### Calculated band gap, electron affinity and ionisation energy for films that contain hafnium

Listed below are the band gap, electron affinity and ionisation energy of 6 films that contain hafnium, as calculated with WC in SIESTA 5.4.2. For the geometry, we used structures that had already been relaxed with PBEsol.

| crystal | crystal structure | film | band gap (eV) | electron affinity (eV) | ionisation energy (eV) |
|---|---|---|---|---|---|
| BaLa2HfO6(001) | P2_1/c | 13.1 Å | 3.25 | 0.458 | 3.71 |
| HfGeO4(001) | P2/c | 9.9 Å | 2.53 | 2.991 | 5.52 |
| SrHf2PbO6(100) | I-42m | 11.4 Å | 2.95 | 2.634 | 5.58 |
| ZrHfO4(110) | I4_1/a | 7.1 Å | 3.50 | 2.276 | 5.77 |
| HfTiO4(001) | P2/c | 5.1 Å | 2.87 | 3.018 | 5.89 |
| HfO2(100) | Pca2_1 | 10.4 Å | 4.06 | 2.996 | 7.06 |

- On the whole, a higher ionisation energy tends to come with a larger electron affinity.
- ZrHfO4(110) and HfGeO4(001) go against this tendency. With an ionisation energy of 5.77 eV, ZrHfO4(110) is above HfGeO4(001) (5.52 eV), while the electron affinity of ZrHfO4(110), 2.276 eV, is smaller than that of HfGeO4(001), 2.991 eV.
- Looking at the electron affinity column, the values range from 0.458 eV for BaLa2HfO6(001) up to 3.018 eV for HfTiO4(001).